## Mean nearest-neighbour distance and Debye temperature in a set of crystals of space group P4/mmm

We calculated the mean nearest-neighbour distance and Debye temperature of 15 crystals of space group P4/mmm with r2SCAN in the unnamed plane-wave code, and the table collects the results.

```
crystal     mean nearest-neighbour distance (Å)  elastic Debye temperature (K)
BaCaSn2O6                                 2.191                            540
AcLa                                      3.851                            122
Mg2AsH                                    2.273                            490
Al2RhRu                                   2.569                            549
Ti3Cu2Mo                                  2.657                            337
Sr2Ti2O5                                  2.123                            581
Al4GaCo5                                  2.447                            636
BaHfZn2                                   2.991                            230
Zr2HfTiN4                                 2.251                            656
Ti2RuMo                                   2.681                            424
Nb4CN3                                    2.202                            666
NbMo3                                     2.757                            437
Sn3PbSe2S2                                2.977                            249
ScHfN2                                    2.249                            665
Sc2GaCo                                   2.786                            408
```

The Debye temperature and the mean nearest-neighbour distance tend to move in opposite directions: a higher Debye temperature usually means a smaller mean nearest-neighbour distance. For Al4GaCo5 and BaCaSn2O6, the Debye temperature is 636 K and 540 K, and the mean nearest-neighbour distance is 2.447 Å and 2.191 Å. Here the crystal with the higher Debye temperature has the larger mean nearest-neighbour distance, against the tendency. Another exception is ScHfN2 compared with Sr2Ti2O5. Although ScHfN2 has the higher Debye temperature, 665 K against 581 K for Sr2Ti2O5, it has a larger mean nearest-neighbour distance: 2.249 Å against 2.123 Å.